# Change in volume per atom and distance to the site's neighbours of point defects in crystals that contain silver

For 11 point defects in crystals that contain silver, the change in volume per atom and distance to the site's neighbours given here were calculated with MACE-MPA-0, using MACE 0.3.16.

| crystal | crystal structure | defect | change in volume (%) | mean distance to neighbours (Å) |
|---|---|---|---|---|
| Al6Ag | C2/m | 8.33% Pb | 10.0 | 3.223 |
| AlAgTe2 | I-42d | 25% Sn | 4.1 | 2.950 |
| AgCSN | Pnnm | 25% Se | 2.2 | 1.824 |
| Ag3Sb | Pmm2 | 16.7% Mg | 1.2 | 3.055 |
| Ag2BrCl | R-3m | 7.14% Zn, −1.5% biaxial strain in the (0001) plane | 0.4 | 2.610 |
| LaTa2AgO7 | I-4m2 | Nb-doped, cell of 44 atoms | 0.1 | 2.050 |
| Al5AgWMo | P4/mmm | In-doped, cell of 32 atoms | 0.0 | 2.803 |
| In2Ag | I4/mcm | Au-doped, cell of 24 atoms | -0.1 | 2.970 |
| In4CuAg3Te8 | P-4 | Ge-doped, cell of 32 atoms | -0.1 | 2.835 |
| AgSn2 | fluorite | In-doped, cell of 24 atoms | -0.3 | 2.953 |
| AlGaAg2S4 | I-4 | Co-doped, cell of 40 atoms | -0.6 | 2.253 |

Of all entries, the change in volume per atom is largest for Al6Ag with 8.33% Pb and smallest for Co-doped AlGaAg2S4, the values being 10.0 % and -0.6 % respectively. Within this table, the change in volume per atom and the distance to the site's neighbours show no clear relation to each other.